Results for crystals of three elements: volume per atom and maximum zone-centre phonon frequency without LO shift

We calculated volume per atom and maximum zone-centre phonon frequency without LO shift for 19 crystals of three elements. The runs used PET-MAD-S 1.6 in UPET 0.3.1. Results are in the table.

| crystal | structure | volume per atom (Å³) | max. phonon at Γ, no LO shift (cm⁻¹) |
|---|---|---|---|
| MgPbSe2 | P3m1 | 32.18 | 273 |
| Y2Br3Cl3 | Pm | 28.88 | 254 |
| CdSn4Se5 | I4/m | 26.61 | 142 |
| TaVSe5 | P-1 | 22.06 | 293 |
| InWAs3 | R-3c | 21.86 | 282 |
| ZnCdSe2 | R-3m | 20.81 | 178 |
| NaZnGa8 | C2/m | 19.46 | 246 |
| LiLaSi3 | I4mm | 18.29 | 476 |
| Nb6PtRh | P4/mmm | 17.32 | 235 |
| BaSnN3 | cubic perovskite | 15.25 | 654 |
| HfTaC | P3m1 | 14.82 | 568 |
| TiTaCu2 | Heusler | 14.56 | 226 |
| YNi2P2 | I4/mmm | 13.97 | 384 |
| TiWSi4 | Amm2 | 13.75 | 435 |
| WMoSi4 | Cmme | 13.30 | 442 |
| Nb3WO8 | P2/m | 11.58 | 693 |
| TiWO4 | Cmmm | 10.78 | 693 |
| NbMoN2 | P4/mmm | 10.49 | 367 |
| Nb2V3C5 | I4/mmm | 10.06 | 666 |

Compare HfTaC and TiTaCu2. Volume per atom: 14.82 Å³ and 14.56 Å³, almost equal. Maximum zone-centre phonon frequency without LO shift: 568 cm⁻¹ and 226 cm⁻¹, clearly apart. Crystals with a larger volume per atom mostly have a lower maximum zone-centre phonon frequency without LO shift. The trend fails for TaVSe5 and TiTaCu2. Of the two, TaVSe5 has the larger volume per atom, at 22.06 Å³ against 14.56 Å³. Yet its maximum zone-centre phonon frequency without LO shift of 293 cm⁻¹ is higher than the 226 cm⁻¹ of TiTaCu2. Compare also BaSnN3 with NbMoN2. The volume per atom is larger for BaSnN3 (15.25 Å³) than for NbMoN2 (10.49 Å³). The maximum zone-centre phonon frequency without LO shift does not follow. It is higher for BaSnN3 (654 cm⁻¹) than for NbMoN2 (367 cm⁻¹). For crystals that contain selenium (4 of them), the average maximum zone-centre phonon frequency without LO shift is 222 cm⁻¹. For the others it is 441 cm⁻¹.